# Computed gap between filled and empty levels and maximum shift of a host atom for point defects in crystals that contain cadmium

For 9 point defects in crystals that contain cadmium, the gap between filled and empty levels and maximum shift of a host atom given in the table were obtained from PBE calculations performed with VASP.

```
crystal	crystal structure	defect	gap between filled and empty levels (eV)	max. shift of a host atom (Å)
HgCdTe2	R3m	Te-on-Cd antisite, cell of 28 atoms	0.000	0.289
Cd3Te2Se	P3m1	Cd vacancy (next to 1 Se and 3 Te), cell of 23 atoms	0.000	0.213
Mg3Zn2CdO6	P3m1	Mg vacancy (site 3 of 3), cell of 35 atoms	0.000	0.332
MgZn4CdO6	Cm	Zn vacancy (site 2 of 4), cell of 23 atoms	0.000	0.182
Cd5Te3Se2	Cm	Cd vacancy (site 1 of 5), cell of 29 atoms	0.000	0.258
CdO	zinc blende	Cd vacancy, cell of 31 atoms	0.000	0.266
Zn2Cd4Se3S3	P3m1	Se interstitial, cell of 37 atoms	0.325	1.263
CdTe	zinc blende	Te vacancy, cell of 31 atoms	1.035	0.912
Mg2ZnCdO4	Pm	Mg-on-Zn antisite, cell of 32 atoms	1.297	0.035
```

Of all entries, the Se interstitial in Zn2Cd4Se3S3 shows the largest maximum shift of a host atom, 1.263 Å, and the Mg-on-Zn antisite in Mg2ZnCdO4 the smallest, 0.035 Å. The gap between filled and empty levels does not follow the maximum shift of a host atom in any evident way across this set. The 4 crystals that contain oxygen have a mean maximum shift of a host atom of 0.204 Å, while the remaining ones average 0.587 Å.